## Table of electron–phonon coupling constant, formation energy, mean nearest-neighbour distance and density for crystals of space group P4/mmm

For this part of the report, 13 crystals of space group P4/mmm were calculated with r2SCAN in the unnamed plane-wave code, and their electron–phonon coupling constant, formation energy, mean nearest-neighbour distance and density are given in the table.

\begin{tabular}{lrrrr}
\hline
crystal & electron–phonon coupling λ & formation energy (eV/atom) & mean nearest-neighbour distance (Å) & density (g/cm³) \\
\hline
AlGaIr2 & 0.174 & -0.7256 & 2.602 & 14.7 \\
TiAl5Ir & 0.435 & -0.6094 & 2.584 & 5.5 \\
TiAl5Rh & 0.357 & -0.6117 & 2.576 & 4.2 \\
AlNi2Cu & 0.115 & -0.3880 & 2.478 & 7.7 \\
TiVB2 & 0.316 & -0.4344 & 2.193 & 4.7 \\
NbAl5Ni4 & 0.242 & -0.6257 & 2.513 & 6.1 \\
Ti3AlCu2 & 0.502 & -0.1902 & 2.699 & 5.6 \\
TiAlRu2 & 0.280 & -0.8288 & 2.615 & 8.3 \\
TiAl5Co & 0.205 & -0.4367 & 2.513 & 3.8 \\
ScZrN2 & 0.424 & -2.1191 & 2.266 & 5.8 \\
Al2Ir & 0.437 & -0.7416 & 2.548 & 8.1 \\
ZrHfSiB & 0.370 & -0.4341 & 2.565 & 7.6 \\
Hf3TiN4 & 1.200 & -1.8837 & 2.190 & 11.9 \\
\hline
\end{tabular}

- Hf3TiN4 came out with the largest electron–phonon coupling constant, 1.200, and AlNi2Cu with the smallest electron–phonon coupling constant, 0.115.
- I looked for a link between electron–phonon coupling constant and formation energy but found none that was clear in these data.
- The 9 crystals that contain aluminium had a mean electron–phonon coupling constant of 0.305, while the mean for the remaining crystals was 0.578.